## Computed mean nearest-neighbour distance and density of selected crystals that contain aluminium

Using VASP at the PBE level, we calculated the mean nearest-neighbour distance and density of 12 crystals that contain aluminium. The values are listed below. The mean atomic mass is not a result of the calculations. It follows directly from the chemical formula.

| crystal | structure | mean atomic mass (u) | mean nearest-neighbour distance (Å) | density (g/cm³) |
|---|---|---|---|---|
| Al2GaBr9 | P-3m1 | 70.24 | 2.54 | 3.463 |
| RbAlO2 | Fd-3m | 36.11 | 2.16 | 3.591 |
| LaAl4 | I4/mmm | 49.37 | 2.76 | 3.846 |
| AlIn4SbP4 | Cm | 73.19 | 2.54 | 4.511 |
| Al2InN3 | I-4m2 | 35.13 | 1.96 | 4.761 |
| Al5Hg | P2/m | 55.92 | 2.82 | 5.165 |
| AlTlH4 | P4/mmm | 39.23 | 1.91 | 5.258 |
| Al7Co4Ir | Pmmm | 51.40 | 2.43 | 5.715 |
| Al2Mo4CO | P-3m1 | 58.22 | 2.34 | 7.341 |
| Tb3Al | Cu3Au type | 125.94 | 3.35 | 7.857 |
| AlAu | P2_1/m | 111.98 | 2.62 | 10.545 |
| AlInCu2Au2 | P-6m2 | 110.47 | 2.63 | 11.319 |

If the crystals are compared in pairs, the one with the higher mean atomic mass usually also has the larger mean nearest-neighbour distance. Al2GaBr9 and LaAl4 go against this tendency. The mean atomic mass is higher for Al2GaBr9 (70.24 u) than for LaAl4 (49.37 u), whereas the mean nearest-neighbour distance of Al2GaBr9, 2.54 Å, is smaller than that of LaAl4, 2.76 Å. At the top of the range for mean nearest-neighbour distance is Tb3Al, with 3.35 Å. At the bottom is AlTlH4, with 1.91 Å.

Volumes calculated with PBE are generally slightly larger than measured values, which leads to densities that are slightly too low.